Here we collect the density and mean nearest-neighbour distance of 9 crystals that contain silicon. The values come from calculations with rev-vdW-DF2, run in CP2K. Unlike the other columns, the mean atomic mass is not computed. It is fixed by the formula.

| crystal | structure | density (g/cm³) | mean nearest-neighbour distance (Å) | mean atomic mass (u) |
|---|---|---|---|---|
| SiO2 | I4_1/amd | 3.79 | 1.7676 | 20 |
| SiC | R3m | 3.19 | 1.8917 | 20 |
| Si2GeC | P-4m2 | 3.80 | 2.0876 | 35 |
| Zr3Si3Ge2C4 | P3m1 | 4.77 | 2.1064 | 46 |
| SiPbC2 | P-6m2 | 5.74 | 1.9935 | 65 |
| Si3Ge5Pb2 | I-4m2 | 5.46 | 2.5282 | 86 |
| Pd2SiSn | Pmn2_1 | 8.43 | 2.5588 | 90 |
| Hf3Si2Ge4 | C222 | 9.29 | 2.7313 | 98 |
| PtIrSiGe | Pm | 12.95 | 2.4510 | 122 |

There is a trend between the mean nearest-neighbour distance and the mean atomic mass. Crystals with a larger mean nearest-neighbour distance mostly show a higher mean atomic mass. Pd2SiSn and PtIrSiGe break the pattern. The mean nearest-neighbour distance is 2.5588 Å for Pd2SiSn and 2.4510 Å for PtIrSiGe. The mean atomic mass is 90 u for Pd2SiSn and 122 u for PtIrSiGe, so that of Pd2SiSn is lower. Of all crystals here, Hf3Si2Ge4 has the largest mean nearest-neighbour distance, with 2.7313 Å. At the other end is SiO2, with 1.7676 Å.